### Gap between filled and empty levels, change in volume per atom and distance to the site's neighbours results for point defects in crystals that contain oxygen

Calculations with PBEsol0 in the unnamed plane-wave code were carried out for 6 point defects in crystals that contain oxygen. The table lists the resulting gap between filled and empty levels, change in volume per atom and distance to the site's neighbours.

| crystal | crystal structure | defect | gap between filled and empty levels (eV) | change in volume (%) | mean distance to neighbours (Å) |
|---|---|---|---|---|---|
| BaBiO3 | C2/m | 12.5% As | 1.696 | −2.571 | 1.871 |
| Ti3PbO7 | P2_1/m | Ag-doped, cell of 44 atoms | 1.726 | −0.713 | 2.235 |
| CaHf2PbO6 | Imm2 | Sr-doped, cell of 40 atoms | 5.185 | 0.747 | 2.533 |
| BaZrO3 | cubic perovskite | As-doped, cell of 40 atoms | 1.864 | 3.418 | 2.466 |
| BaO | NiAs type | As-doped, cell of 48 atoms | 2.007 | 3.419 | 3.036 |
| CaGe2O5 | Pbam | Se-doped, cell of 32 atoms | 3.467 | 6.036 | 2.280 |

In most cases, the crystals with the larger distance to the site's neighbours also showed the larger gap between filled and empty levels. Against the tendency, As-doped BaZrO3 shows a larger distance to the site's neighbours than Se-doped CaGe2O5 (2.466 Å vs. 2.280 Å), while its gap between filled and empty levels is smaller (1.864 eV vs. 3.467 eV). The upper end of the distance to the site's neighbours range was 3.036 Å, for As-doped BaO. The lower end was 1.871 Å, for BaBiO3 with 12.5% As.